# Defect formation energy, maximum shift of a host atom and outward shift of the neighbours of point defects in crystals that contain zinc

Calculations with PBE in VASP gave the defect formation energy, maximum shift of a host atom and outward shift of the neighbours of the 14 point defects in crystals that contain zinc listed here.

| crystal | crystal structure | defect | defect formation energy (eV) | max. shift of a host atom (Å) | mean outward shift of neighbours (Å) |
|---|---|---|---|---|---|
| Mg2Zn3O5 | R3m | Mg vacancy (site 1 of 2), cell of 29 atoms | 8.111 | 0.32 | 0.30 |
| MgZnAl4O8 | F-43m | O vacancy (next to 3 Al and 1 Mg), cell of 27 atoms | 6.619 | 0.18 | −0.05 |
| MgZnSeS | P3m1 | Mg vacancy (next to 1 S and 3 Se), cell of 47 atoms | 4.815 | 0.22 | −0.16 |
| MgZnCdO3 | P3m1 | O vacancy (next to 1 Mg and 3 Zn), cell of 23 atoms | 4.351 | 0.05 | −0.04 |
| Zn2Al3InO8 | Cm | O vacancy (site 8 of 8), cell of 27 atoms | 3.948 | 0.29 | −0.11 |
| Zn2CdS3 | P3m1 | Cd vacancy, cell of 23 atoms | 3.488 | 0.20 | −0.15 |
| ZnH2O2 | – | H vacancy, sheet, cell of 34 atoms | 2.667 | 0.13 | 0.13 |
| ZnCd4TeSe4 | R3m | Cd vacancy (site 1 of 4), cell of 29 atoms | 2.127 | 0.41 | −0.34 |
| ZnIn2O4 | spinel | Zn-on-In antisite, cell of 28 atoms | 2.120 | 0.08 | −0.05 |
| HgZnTe2 | P3m1 | Te-on-Zn antisite (site 3 of 3), cell of 36 atoms | 2.067 | 0.49 | 0.31 |
| Ta4Zn5 | I4/mmm | Ta-on-Zn antisite (14-fold site), cell of 27 atoms | 0.844 | 0.19 | 0.01 |
| ZnFe2O4 | I4_1/amd | Fe-on-Zn antisite, cell of 28 atoms | 0.263 | 0.12 | −0.08 |
| ZnHgSeS | R3m | Se-on-S antisite, cell of 28 atoms | 0.045 | 0.11 | 0.09 |
| ZnAl2O4 | spinel | Al-on-Zn antisite, cell of 28 atoms | −0.352 | 0.14 | −0.14 |

At 0.31 Å, the Te-on-Zn antisite in HgZnTe2 showed the largest outward shift of the neighbours of the table. The Cd vacancy in ZnCd4TeSe4 showed the smallest outward shift of the neighbours, at −0.34 Å. The outward shift of the neighbours showed no clear dependence on maximum shift of a host atom across the table. The 3 crystals that contain cadmium had a mean outward shift of the neighbours of −0.18 Å, the others one of 0.02 Å.

Each defect was neutral, and its energy was calculated for atoms exchanged with the pure elements.